# Films with (100) faces that contain germanium, minimum direct gap, ionisation energy and electron affinity

The table below gives minimum direct gap, ionisation energy and electron affinity for 14 films with (100) faces that contain germanium, all calculated with PBE using GPAW.

```
crystal	crystal structure	film	minimum direct gap (eV)	ionisation energy (eV)	electron affinity (eV)
GeSn(100)	Pmm2	11.0 Å, H-capped	0.30	4.5	4.159
Si2GeC(100)	Pmn2_1	12.4 Å	0.40	5.0	4.738
Si5Ge2C(100)	I-4	10.5 Å	0.44	4.8	4.394
GeTe(100)	Pnma	18.0 Å	0.73	4.3	3.672
Sr3Cd3Ge3Te8S4(100)	–	13 Å, S at the surface	0.80	5.4	4.546
Si3GeSn2(100)	Imm2	6.2 Å, H-capped	0.90	4.6	3.692
Si4GeSn(100)	Imm2	8.1 Å, H-capped	0.93	4.5	3.556
Si4Ge(100)	C2/m	11.3 Å, H-capped	1.17	4.8	3.649
Si5Ge(100)	I-4m2	7.8 Å, H-capped	1.21	4.7	3.505
GeSe2(100)	Fdd2	6.9 Å	1.24	5.4	4.223
Si3Ge2C(100)	Imm2	3.6 Å	1.25	5.0	4.165
Si2Ge3Sn(100)	I-4m2	4.1 Å, H-capped	1.39	4.7	3.335
SiGe5(100)	I-4m2	4.0 Å, H-capped	1.83	5.0	3.135
SiGe2(100)	Pmn2_1	4.0 Å, H-capped	2.11	5.0	2.965
```

On the whole, minimum direct gap falls as electron affinity rises in this table, with some exceptions. One case against the trend: for Sr3Cd3Ge3Te8S4(100) the electron affinity is 4.546 eV and the minimum direct gap is 0.80 eV, for GeSn(100) the electron affinity is 4.159 eV and the minimum direct gap is 0.30 eV. The larger electron affinity here comes with the larger minimum direct gap.